Band gaps of crystals that contain hafnium

For 20 crystals that contain hafnium, the band gaps were calculated with PBE+U using SIESTA, and the results are given below. Structural relaxation had been done earlier with PBEsol, and those structures were used as input. The mean atomic mass followed from the formula and was not part of the calculated results.

| crystal | structure | band gap (eV) | mean atomic mass (u) |
|---|---|---|---|
| HfTiO4 | P2_1/m | 3.290 | 48.39 |
| Ba2HfTiO6 | Pmm2 | 2.759 | 59.70 |
| HfTiO4 | I4_1/amd | 3.909 | 48.39 |
| Hf2N2O | Cmc2_1 | 3.381 | 80.20 |
| Hf2TiSiO8 | I-4m2 | 4.070 | 46.74 |
| LiHf2InO6 | R3 | 4.078 | 57.47 |
| HfTi3O8 | I-42m | 2.848 | 37.51 |
| Hf3TiO8 | I-42m | 3.704 | 59.28 |
| HfO2 | P4_2/nmc | 4.684 | 70.16 |
| Sr2HfTiO6 | P4/mmm | 2.710 | 49.76 |
| HfTiO4 | P6_3 | 4.418 | 48.39 |
| HfTiPb2O6 | P4mm | 2.457 | 73.68 |
| Ba4HfTi2SnO12 | I4/mmm | 3.016 | 56.71 |
| HfO2 | Pca2_1 | 4.328 | 70.16 |
| HfTiO4 | P2_1/c | 2.540 | 48.39 |
| Sr2HfGeO6 | Fm-3m | 4.548 | 52.24 |
| HfSiO4 | I4_1/amd | 5.341 | 45.10 |
| Sr2HfTiO6 | P4/mbm | 2.475 | 49.76 |
| MgHfO3 | I4/mcm | 2.074 | 50.16 |
| BaHfFe2O6 | R3 | 2.054 | 52.35 |

No clear relation between mean atomic mass and band gap was seen in this table. Of the entries, 3 contain barium. Their mean band gap was 2.610 eV, compared with 3.580 eV for the others. Of all entries, the band gap of HfSiO4 was largest (5.341 eV), and that of BaHfFe2O6 was smallest (2.054 eV). The mean atomic mass of Sr2HfGeO6 (52.24 u) was close to that of BaHfFe2O6 (52.35 u). Their band gap, however, was clearly different, at 4.548 eV and 2.054 eV.